## Computed lattice parameter b and lattice parameter a for crystals of space group P2 that contain oxygen

Listed here are the lattice parameter b and lattice parameter a of 6 crystals of space group P2 that contain oxygen. Each value was computed with CHGNet 0.3.0+D3(BJ) in the chgnet package.

```
crystal,b (Å),a (Å)
ZrHfSiO6,6.397,5.688
HfTi2GeO8,5.412,5.399
LaYTaNbO8,5.589,5.185
InCuW2O8,5.855,4.835
ScCuW2O8,5.776,4.795
AlCuW2O8,5.596,4.575
```

In this table, the lattice parameter a does not clearly track the lattice parameter b.